Here we look at 9 crystals of four elements. For each one, the table gives the shear modulus, minimum optical phonon frequency, density and Debye temperature, calculated with PBEsol using VASP.

| crystal | structure | shear modulus (GPa) | min. optical phonon at Γ (cm⁻¹) | density (g/cm³) | elastic Debye temperature (K) |
|---|---|---|---|---|---|
| CsRbPtCl6 | F-43m | 7.17 | 49.51 | 4.098 | 143.8 |
| Pb3BPO3 | P6_3/mmc | 24.12 | 36.93 | 8.305 | 217.1 |
| MgAlSe2I | P2/m | 17.24 | 39.07 | 4.136 | 225.8 |
| Al2GaInSb4 | Cm | 26.94 | 36.93 | 4.961 | 247.6 |
| ZnCu2SiSe4 | I-42m | 29.97 | 60.49 | 5.350 | 286.9 |
| Al3Ga2As3P2 | Cm | 43.75 | 82.76 | 3.868 | 398.6 |
| Y2ScGaN4 | C2/m | 91.41 | -42.91 | 5.772 | 567.2 |
| ScZn2Al3O8 | R-3m | 94.01 | 166.37 | 4.540 | 699.9 |
| YScAl2N4 | R3m | 135.12 | 130.06 | 4.816 | 798.1 |

There is a tendency in the table: where the shear modulus is higher, the Debye temperature is usually higher as well. It is a tendency, not a strict law, so some crystals may not follow it. We can see an exception when we compare Pb3BPO3 with MgAlSe2I. Pb3BPO3 has the higher shear modulus (24.12 GPa against 17.24 GPa), and yet its Debye temperature of 217.1 K is lower than the 225.8 K of MgAlSe2I. A negative value in this phonon table should not be read as a real frequency below zero. It marks an imaginary frequency, which shows that the structure is not stable in this form.